**Computed effective electron mass and minimum direct gap of sheets that contain tellurium**

The values of effective electron mass and minimum direct gap shown here for 6 sheets that contain tellurium come from LDA calculations carried out in SIESTA. For the structures, we used geometries relaxed with PBE+D3(BJ).

```json
[
  {"crystal": "Sb2Te2Se", "form": "2 layers", "electron mass (mₑ)": 0.091, "minimum direct gap (eV)": 0.44},
  {"crystal": "Bi2Te3", "form": "2 layers", "electron mass (mₑ)": 0.078, "minimum direct gap (eV)": 0.60},
  {"crystal": "InTe", "form": "3 layers", "electron mass (mₑ)": 0.098, "minimum direct gap (eV)": 0.67},
  {"crystal": "Sb4Te3S3", "form": "single layer", "electron mass (mₑ)": 0.141, "minimum direct gap (eV)": 1.01},
  {"crystal": "VReTeS3", "form": "single layer", "electron mass (mₑ)": 0.542, "minimum direct gap (eV)": 1.04},
  {"crystal": "In4TeSeS2", "form": "single layer", "electron mass (mₑ)": 0.197, "minimum direct gap (eV)": 1.33}
]
```

Of all the entries, In4TeSeS2 comes out with the largest minimum direct gap (1.33 eV) and Sb2Te2Se with the smallest minimum direct gap (0.44 eV). A larger effective electron mass tends to go with a larger minimum direct gap, although not in every case. This does not hold for Sb2Te2Se and Bi2Te3. The effective electron mass of Sb2Te2Se is larger (0.091 mₑ against 0.078 mₑ), but its minimum direct gap of 0.44 eV is smaller than the 0.60 eV of Bi2Te3.